Table of volume per atom and density for crystals of space group P-3m1

Calculations with PET-OMat-S, performed in UPET, yield the volume per atom and density of the 13 crystals of space group P-3m1 listed below.

\begin{tabular}{lrr}
\hline
crystal & volume per atom (Å³) & density (g/cm³) \\
\hline
TiTa2 & 17.88 & 12.684 \\
CuAu2Sn3 & 22.38 & 10.062 \\
Hg2PbSe2S & 25.26 & 8.746 \\
Ti3Fe6Sn2C & 12.67 & 7.953 \\
GaIn2N3 & 11.96 & 7.898 \\
TiTaAlC & 14.28 & 7.784 \\
AlIn2N3 & 11.49 & 7.192 \\
Cr5Te8 & 25.17 & 6.501 \\
Cs2MnPtI6 & 41.38 & 5.126 \\
CaMn2Sb2 & 26.74 & 4.887 \\
LiInB2C2 & 10.12 & 4.579 \\
Sr2H3I & 20.07 & 4.207 \\
Rb2PtGe2 & 43.35 & 3.917 \\
\hline
\end{tabular}

Of all crystals listed, TiTa2 has the highest density (12.684 g/cm³) and Rb2PtGe2 the lowest (3.917 g/cm³). Within this table, the density and the volume per atom show no clear relation. Density is obtained as the mean atomic mass over the volume per atom. If the former is expressed in u and the latter in Å³, multiplication by 1.6605 converts the result to g/cm³. Averaged over the 3 crystals that contain titanium, the density is 9.474 g/cm³, compared with 6.311 g/cm³ for the others.